For 7 crystals of two elements, the table gives the mean nearest-neighbour distance and minimum direct gap calculated with PBEsol in SIESTA.

```
crystal         mean nearest-neighbour distance (Å)  minimum direct gap (eV)
HfSe2 (Pca2_1)                                 2.62                    1.055
Si2Sn (I-4m2)                                  2.50                    0.283
SiGe4 (I-4m2)                                  2.45                    0.362
Si7Sn (Pmm2)                                   2.39                    0.320
SiGe (Imm2)                                    2.38                    1.131
Li2O (Pn-3m)                                   1.80                    3.083
NaN3 (C2/m)                                    1.52                    4.112
```

With 2.62 Å, HfSe2 has the largest mean nearest-neighbour distance listed, while NaN3 has the smallest at 1.52 Å. The table shows a tendency for a larger minimum direct gap to go along with a smaller mean nearest-neighbour distance. Compared with Si7Sn, HfSe2 has the larger minimum direct gap (1.055 eV against 0.320 eV), yet its mean nearest-neighbour distance, at 2.62 Å against 2.39 Å, is larger.